Results for fluorine-doped crystals: distance to the site's neighbours and substitution energy

For 10 fluorine-doped crystals, the table gives the distance to the site's neighbours and substitution energy as calculated with SevenNet-0. The calculations were run in SevenNet.

```
crystal,crystal structure,defect,mean distance to neighbours (Å),substitution energy (eV)
Be3CuO4,Amm2,"F-doped, cell of 32 atoms",2.0791,-1.388
Ta2O5,Cmmm,"F-doped, cell of 28 atoms",2.1156,0.113
SrTiO3,I4/mcm,"F-doped, cell of 40 atoms",2.1510,-0.601
ZrHfO4,P-4m2,"F-doped, cell of 24 atoms",2.1538,0.739
SnO2,rutile,"F-doped, +2% biaxial strain in the (001) plane, cell of 24 atoms",2.2495,-0.119
HfN,NiAs type,"F-doped, −3% biaxial strain in the (0001) plane, cell of 36 atoms",2.3519,0.253
YIO,–,"F-doped, sheet, cell of 24 atoms",2.3807,0.564
ZrTiCN,R3m,"F-doped, cell of 28 atoms",2.4228,-1.248
ZrO2,Ccce,"F-doped, −3.6% biaxial strain in the (110) plane, cell of 24 atoms",2.4261,0.646
La2O3,P-3m1,"F-doped, −1% biaxial strain in the (0001) plane, cell of 30 atoms",2.8173,-0.383
```

The two ends of the distance to the site's neighbours column are F-doped La2O3, whose value of 2.8173 Å is the largest, and F-doped Be3CuO4, whose value of 2.0791 Å is the smallest. There is no clear connection here between the substitution energy and the distance to the site's neighbours.

Defect energies in this workflow are for neutral defects, where atoms are exchanged with the pure elements.